Computed densities of states near the Fermi level of crystals of space group P4/mmm that contain oxygen

Calculations with vdW-DF in SIESTA 5.4.2 yield the densities of states near the Fermi level for 7 crystals of space group P4/mmm that contain oxygen. These values make up the table. Before these calculations, the structures were relaxed with PBEsol. The mean atomic mass in the table comes from the chemical formula, not from the calculations.

```
crystal    DOS within 0.2 eV of the Fermi level (states/eV per atom)  mean atomic mass (u)
KYCo2O6                                                         0.65                    34
KLaCo2O6                                                        0.69                    39
Sr2ZrNbO6                                                       0.22                    46
KLaNb2O6                                                        0.28                    46
La2CoSiO6                                                       0.21                    46
La2TiCoO6                                                       0.14                    48
La2HfCoO6                                                       0.14                    61
```

The 3 crystals that contain potassium have a mean density of states near the Fermi level of 0.54 states/eV per atom. The others average 0.18 states/eV per atom. The density of states near the Fermi level and the mean atomic mass broadly run in opposite directions. Compare KLaCo2O6 with KYCo2O6. The density of states near the Fermi level is 0.69 states/eV per atom for KLaCo2O6 and 0.65 states/eV per atom for KYCo2O6. The mean atomic mass, however, is 39 u for KLaCo2O6 and 34 u for KYCo2O6, so it is higher for KLaCo2O6.